Crystals of two elements: bulk modulus and Young's modulus

Calculations with LDA in SIESTA 5.4.2 supplied the bulk modulus and Young's modulus for the 11 crystals of two elements listed here. The column for mean atomic mass stands apart from the others, since it is obtained from the formula alone.

```
crystal              mean atomic mass (u)  bulk modulus (GPa)  Young's modulus (GPa)
PdPt3 (Cu3Au type)                    173               301.0                  210.9
HfS (WC type)                         105               181.9                  270.2
CoSn (P6/mmm)                          89               155.7                  213.1
TaFe3 (Cu3Au type)                     87               281.6                  279.7
YP (rock salt)                         60                96.6                  160.3
Si3As4 (P-43m)                         55                64.2                   99.6
NbC (rock salt)                        52               337.5                  559.9
GaS (P6_3/mmc)                         51                37.7                   59.1
SrSi2 (R-3m)                           48                63.6                  100.8
ZrO2 (I4_1/amd)                        41               192.6                   95.1
Li2O (antifluorite)                    10                85.8                  171.6
```

As a rule, though not without exceptions, the Young's modulus rises with the bulk modulus. The tendency does not hold everywhere. For ZrO2, the bulk modulus is 192.6 GPa, above the 85.8 GPa of Li2O, but the Young's modulus of ZrO2, 95.1 GPa, is lower than that of Li2O, 171.6 GPa. The highest bulk modulus in the table belongs to NbC (337.5 GPa), the lowest to GaS (37.7 GPa).